For 19 films that contain oxygen we now have mean nearest-neighbour distance and surface energy, calculated at the MACE-MPA-0 level in MACE. They are all in the table.

```
crystal         crystal structure    film  mean nearest-neighbour distance (Å)  surface energy (J/m²)
NaAuO2(100)                  C2/m  11.9 Å                               2.1369                   0.26
GeO2(0001)                 P3_221   9.6 Å                               1.7566                   0.49
Ba2TaBiO6(010)               C2/m   6.1 Å                               2.1282                   0.50
LiTi2O4(010)                 Imm2  10.0 Å                               1.9342                   0.54
NaNbO3(10-11)                 R-3  17.7 Å                               1.9953                   0.61
AlGaO3(100)                  C2/m  11.5 Å                               1.8597                   0.63
TiO2(010)                    Pbcn   5.5 Å                               1.8481                   0.68
Ce2O3(0001)                 P-3m1   5.9 Å                               2.3689                   0.69
Ti2O3(100)                   Pnma  11.8 Å                               2.0065                   0.72
VO2(100)                 P4_2/mnm  13.7 Å                               1.8760                   0.77
HfNbO4(010)                  Pmmn   3.6 Å                               1.9532                   0.86
ScTaO4(110)                I4_1md   7.1 Å                               1.9440                   0.99
TaAlO4(010)                  Pbcn  11.3 Å                               1.8505                   1.02
MgZn3O4(010)                   Cm   4.9 Å                               1.9269                   1.07
HfGeO4(010)                  Cmmm   9.9 Å                               1.9534                   1.10
HfTiO4(100)                  P2_1  14.8 Å                               1.9617                   1.13
MgO(10-10)               wurtzite  14.3 Å                               1.9560                   1.29
MgGeO3(11-20)                 R-3   9.8 Å                               1.8988                   1.30
Si2N2O(110)                Cmc2_1  14.0 Å                               1.6663                   1.80
```

Surface energy and mean nearest-neighbour distance look unrelated in this set, at least as far as we can tell from the table. Si2N2O(110) comes out with the highest surface energy, 1.80 J/m². The lowest surface energy belongs to NaAuO2(100), at 0.26 J/m².